## Calculated values: density of states near the Fermi level, Fermi velocity, density and lattice parameter a of crystals of the CsCl type

Listed here are 14 crystals of the CsCl type together with their density of states near the Fermi level, Fermi velocity, density and lattice parameter a. All values were obtained from revTPSS calculations carried out in VASP 6.6.1.

```
crystal  DOS within 0.2 eV of the Fermi level (states/eV per atom)  mean Fermi velocity (×10⁵ m/s)  density (g/cm³)  a (Å)
FePt                                                           1.2                            3.37           15.149   3.02
HfRu                                                           0.2                            7.79           14.031   3.21
TlBi                                                           0.6                           10.87           11.578   3.90
InRh                                                           0.5                            4.09           11.103   3.19
GaRu                                                           0.9                            4.96           10.626   2.99
FePd                                                           1.2                            3.03            9.894   3.01
ZrRh                                                           0.9                            5.62            9.284   3.26
FeCo                                                           0.6                            3.91            8.612   2.81
TiRh                                                           1.4                            3.49            8.604   3.08
MnFe                                                           1.1                            3.17            8.584   2.78
FeNi                                                           1.4                            2.75            8.560   2.81
AlRu                                                           0.8                            5.57            8.022   2.98
BeNi                                                           0.5                            4.50            6.532   2.58
MnAl                                                           0.9                            2.79            5.476   2.92
```

Values of the density extend from 15.149 g/cm³ in the case of FePt to 5.476 g/cm³ in the case of MnAl. As a rule, though with some exceptions, the lattice parameter a is larger for crystals whose density is higher. Compared with ZrRh, FePt has a higher density (15.149 g/cm³ versus 9.284 g/cm³) but a smaller lattice parameter a (3.02 Å versus 3.26 Å), contrary to the general pattern. Similarly, GaRu has a higher density than TiRh (10.626 g/cm³ and 8.604 g/cm³, respectively), whereas its lattice parameter a is smaller, at 2.99 Å against 3.08 Å for TiRh.